Computed formation energy, density and mean nearest-neighbour distance for crystals that contain lead

The entries in the table are the formation energy, density and mean nearest-neighbour distance of 7 crystals that contain lead, computed with PET-MAD-S 1.6 in UPET 0.3.1.

```
crystal	structure	formation energy (eV/atom)	density (g/cm³)	mean nearest-neighbour distance (Å)
Cs4SnPb3I12	Im-3m	-1.29	4.6	3.41
Sn3PbTe2Se2	I4/mmm	-0.37	6.6	3.11
CdPbCl4	P4/mmm	-1.26	5.0	2.89
ZrCuPb2	P4/nmm	-0.10	10.9	2.89
Sr2Pb2BiAs2Cl3	Cm	-1.25	5.7	2.88
RhPb	P6/mmm	-0.15	12.2	2.79
Ge2SnPb4C3	P3m1	1.04	8.3	2.39
```

The mean nearest-neighbour distance and the formation energy run roughly against each other: a larger mean nearest-neighbour distance usually comes with a lower formation energy. An exception is found in Sn3PbTe2Se2 and CdPbCl4, where the crystal with the larger mean nearest-neighbour distance, Sn3PbTe2Se2 (3.11 Å against 2.89 Å), has the higher formation energy, -0.37 eV/atom against -1.26 eV/atom. Of the crystals listed, Cs4SnPb3I12 has the largest mean nearest-neighbour distance, 3.41 Å, and Ge2SnPb4C3 the smallest, 2.39 Å.